### Calculated density and volume per atom for crystals of space group C2/m that contain oxygen

The table lists density and volume per atom for 10 crystals of space group C2/m that contain oxygen, calculated with PET-MAD-S 1.6 in UPET 0.3.1. Mean atomic masses are obtained from the formulas, not from the calculations.

```
crystal,density (g/cm³),mean atomic mass (u),volume per atom (Å³)
MgP2O6,3.0,20.2,11.3
Mg5ZnO6,4.2,23.6,9.3
Si3GeO8,4.8,23.7,8.2
Si3SnO8,5.2,27.6,8.8
Ti3NbO8,4.7,30.4,10.8
NbAlO4,4.3,30.6,11.8
V2CdO6,4.8,34.5,11.9
Ga4GeO8,5.6,36.9,10.9
AlIn2Cu3O6,6.1,45.3,12.3
Lu2Si2O7,6.3,47.1,12.5
```

In general, where the density is higher, the mean atomic mass is higher too. The tendency does not hold for Si3GeO8 compared with NbAlO4. Although the density of Si3GeO8 is higher (4.8 g/cm³ against 4.3 g/cm³), its mean atomic mass, 23.7 u, is lower than the 30.6 u of NbAlO4. The volume per atom is 11.8 Å³ for NbAlO4 and 8.2 Å³ for Si3GeO8. This difference accounts for the lower density of NbAlO4, despite its heavier atoms, because density equals mean atomic mass over volume per atom. The largest value of density is found for Lu2Si2O7, the smallest for MgP2O6. The two values are 6.3 g/cm³ and 3.0 g/cm³.